Computed volume per atom, minimum direct gap, density and maximum zone-centre phonon frequency without LO shift of crystals that contain phosphorus

Listed here are 12 crystals that contain phosphorus together with their volume per atom, minimum direct gap, density and maximum zone-centre phonon frequency without LO shift. The calculations used PBE as implemented in VASP.

```
crystal,structure,volume per atom (Å³),minimum direct gap (eV),density (g/cm³),"max. phonon at Γ, no LO shift (cm⁻¹)"
Ga2PN,P-4m2,15.97,0.4,4.79,474.8
In2B2SbAs2P,C2,20.85,0.2,5.51,623.7
B2PN,P-4m2,8.77,0.5,3.15,895.9
Al5GaP6,P31m,20.86,2.1,2.59,426.0
Al3InP4,Amm2,22.12,1.5,3.00,421.4
LiPO2,R-3m,9.88,1.5,2.94,536.8
Mg3PN,Pnma,14.69,1.6,2.67,570.7
Ga3AsP2,P3m1,21.77,0.9,4.40,354.2
La2ZnP2Te,P-6m2,33.65,1.6,4.38,417.4
GaIn2P3,Imm2,24.46,0.7,4.44,346.2
GaIn3P4,P-4m2,24.98,0.6,4.47,332.4
Ga4AsP3,P-4m2,21.53,1.2,4.31,362.2
```

The highest maximum zone-centre phonon frequency without LO shift in the table belongs to B2PN, at 895.9 cm⁻¹, and the lowest to GaIn3P4, at 332.4 cm⁻¹. As a rule, the entries with a higher maximum zone-centre phonon frequency without LO shift are those with a smaller volume per atom. Compare In2B2SbAs2P with LiPO2. In2B2SbAs2P has the higher maximum zone-centre phonon frequency without LO shift, 623.7 cm⁻¹ against 536.8 cm⁻¹, and still its volume per atom of 20.85 Å³ is larger than the 9.88 Å³ of LiPO2. Likewise, Al3InP4 has a higher maximum zone-centre phonon frequency without LO shift than Ga4AsP3, 421.4 cm⁻¹ compared with 362.2 cm⁻¹, while its volume per atom is larger, with 22.12 Å³ for Al3InP4 and 21.53 Å³ for Ga4AsP3. Al3InP4 and La2ZnP2Te have nearly the same maximum zone-centre phonon frequency without LO shift, 421.4 cm⁻¹ and 417.4 cm⁻¹, but clearly different volumes per atom, 22.12 Å³ and 33.65 Å³.